Point defects in crystals that contain gallium: distance to the site's neighbours and change in volume per atom

The table lists the distance to the site's neighbours and change in volume per atom of 11 point defects in crystals that contain gallium, calculated with PBEsol in VASP 6.6.1.

```
crystal      crystal structure                      defect  mean distance to neighbours (Å)  change in volume (%)
Ti2GaC                P6_3/mmc  Zn-doped, cell of 32 atoms                           2.9278                  0.12
ZrGa2                     Cmmm                      25% Hf                           2.9139                 −0.64
Ga2AsN                   P-4m2  Sb-doped, cell of 32 atoms                           2.6328                  5.68
Ga4As3P                    R3m  Sn-doped, cell of 32 atoms                           2.5547                  1.56
LaGa2Pt3                P6/mmm                    8.33% Al                           2.5504                 −0.11
Al5GaN6                   P3m1  Se-doped, cell of 48 atoms                           2.2950                  3.40
Al2Ga4As3N3               P3m1  In-doped, cell of 36 atoms                           2.2917                  1.27
Al4GaB3P8                   Cm                    6.25% Si                           2.2265                  0.14
GaInO3                P6_3/mmc                      25% Ge                           2.1395                 −1.04
Ga2InN3                 P6_3mc   C-doped, cell of 36 atoms                           2.0678                  0.39
Al2Ga4P3N3                P3m1                     11.1% C                           2.0065                 −0.05
```

Zn-doped Ti2GaC has the largest distance to the site's neighbours in the table, 2.9278 Å, and Al2Ga4P3N3 with 11.1% C the smallest, 2.0065 Å. For these crystals, the change in volume per atom does not follow the distance to the site's neighbours in any clear way. The 4 crystals that contain aluminium have a mean distance to the site's neighbours of 2.2049 Å. For the others, the mean is 2.5410 Å.